# Mean nearest-neighbour distance, elastic constant C11 and elastic constant C44 of crystals that contain indium: calculated values

For 11 crystals that contain indium, the mean nearest-neighbour distance, elastic constant C11 and elastic constant C44 were calculated with MACE-MPA-0, using MACE 0.3.16, and are listed below. These results do not establish that all listed crystals can be made, and some of them are known only on paper.

```
crystal     structure  mean nearest-neighbour distance (Å)  C11 (GPa)  C44 (GPa)
MgIn2GeO6       P-6m2                               1.9892     211.16       70.3
Mg2AlIn3O8       R-3m                               2.0266     230.59       60.4
LiIn        CsCl type                               2.9388      39.88       32.0
InAu4Sb         F-43m                               2.9885      86.75       19.8
InBiSbAs          R3m                               2.9840      57.80       26.6
AlInO3           R-3c                               1.9620     288.22       77.7
InNi4Ag         P-6m2                               2.5002     132.77       10.9
Ta2InCuO6         R32                               2.1059     165.42       34.1
Cs2ScInH6       Fm-3m                               2.3311      59.88       16.2
InCo3CuAg        P3m1                               2.5712     237.09       20.5
Sc3In2N5         R-3m                               2.2781     365.94       88.3
```

The mean nearest-neighbour distance is largest for InAu4Sb, at 2.9885 Å, and smallest for AlInO3, at 1.9620 Å. As a tendency, the crystals with the larger mean nearest-neighbour distances have the lower elastic constants C44.

LiIn and Cs2ScInH6 depart from this tendency. The mean nearest-neighbour distance of LiIn is larger (2.9388 Å against 2.3311 Å), but its elastic constant C44 is higher (32.0 GPa against 16.2 GPa). InBiSbAs and InNi4Ag form another exception. Of the two, InBiSbAs has the larger mean nearest-neighbour distance, 2.9840 Å against 2.5002 Å, but its elastic constant C44 of 26.6 GPa is higher than the 10.9 GPa of InNi4Ag.